Maximum atomic spin moment and gap between filled and empty levels for a set of point defects in crystals that contain fluorine

Listed below are 11 point defects in crystals that contain fluorine together with their maximum atomic spin moment and gap between filled and empty levels, as calculated in GPAW at the HSE06@PBE level. The geometries used here come from an earlier relaxation with r2SCAN.

| crystal | crystal structure | defect | max. spin moment of an atom (μB) | gap between filled and empty levels (eV) |
|---|---|---|---|---|
| BaLiF3 | cubic perovskite | F vacancy, cell of 39 atoms | 0.023 | 1.435 |
| CaF2 | fluorite | F vacancy, cell of 23 atoms | 0.028 | 1.423 |
| BaClF | P4/nmm | F vacancy, cell of 23 atoms | 0.028 | 1.160 |
| PbF2 | Pnma | F vacancy (4-fold site), cell of 23 atoms | 0.081 | 0.513 |
| InBF4 | Pnma | F vacancy (site 1 of 3), cell of 23 atoms | 0.104 | 1.618 |
| BaSr3F8 | Pm-3m | H interstitial, cell of 25 atoms | 0.257 | 5.182 |
| AlF3 | R-3c | Si-doped, cell of 32 atoms | 0.413 | 1.492 |
| BaAlBO3F2 | P-62c | Al vacancy, cell of 47 atoms | 0.424 | 1.907 |
| BeF2 | P3_121 | S-doped, cell of 27 atoms | 0.477 | 2.613 |
| MgF2 | P3_121 | 5.56% O | 0.520 | 3.874 |
| SrF2 | fluorite | Ag-doped, cell of 24 atoms | 0.575 | 2.522 |

Of the crystals listed, the H interstitial in BaSr3F8 has the largest gap between filled and empty levels (5.182 eV) and the F vacancy in PbF2 the smallest (0.513 eV). As a general trend, a crystal with a larger maximum atomic spin moment tends to have a larger gap between filled and empty levels too. One case running against this is the F vacancy in PbF2, whose maximum atomic spin moment (0.081 μB) exceeds that of the F vacancy in BaLiF3 (0.023 μB) while its gap between filled and empty levels (0.513 eV) is smaller than that of the F vacancy in BaLiF3 (1.435 eV).